**Formation energy, bulk modulus, elastic constant C11 and longitudinal speed of sound for crystals that contain iron**

We calculated the formation energy, bulk modulus, elastic constant C11 and longitudinal speed of sound for 11 crystals that contain iron with SevenNet-0 in SevenNet 0.13.0, and the results are listed below.

| crystal | structure | formation energy (eV/atom) | bulk modulus (GPa) | C11 (GPa) | longitudinal speed of sound (km/s) |
|---|---|---|---|---|---|
| Fe8Ni3Cu | P-3m1 | 0.03 | 85.03 | 176 | 3.784 |
| FeNi2Pt12 | I4/m | -0.03 | 219.72 | 272 | 3.854 |
| La2FeMoSi2 | P-4m2 | -0.58 | 66.63 | 103 | 3.987 |
| TaFe2 | cubic Laves | -0.26 | 158.16 | 219 | 4.227 |
| Fe2Co3Ni2Pt7 | P4mm | -0.08 | 208.07 | 309 | 4.324 |
| Fe2CoPd | P-6m2 | -0.01 | 183.05 | 204 | 5.156 |
| Fe2Co5Ni3 | P3m1 | 0.06 | 173.49 | 273 | 5.336 |
| MnFe3Ni12 | P4/mmm | -0.04 | 176.12 | 225 | 5.392 |
| ScNbFe4 | F-43m | -0.28 | 166.04 | 218 | 5.663 |
| FeCo2Ni | P3m1 | 0.07 | 188.69 | 277 | 5.692 |
| Ti2V2Mn2FeCo | P4mm | -0.33 | 210.52 | 244 | 5.954 |

The elastic constant C11 runs from 103 GPa for La2FeMoSi2 up to 309 GPa for Fe2Co3Ni2Pt7. There is a tendency here: a higher elastic constant C11 usually goes along with a higher bulk modulus. The trend is not followed by TaFe2 and Fe2CoPd. The elastic constant C11 of TaFe2 is higher (219 GPa, against 204 GPa for Fe2CoPd), while the bulk modulus of TaFe2, at 158.16 GPa, is lower than the 183.05 GPa of Fe2CoPd. We can split the table into two groups: 5 crystals that contain cobalt, with a mean elastic constant C11 of 261 GPa, and the rest, with a mean of 202 GPa.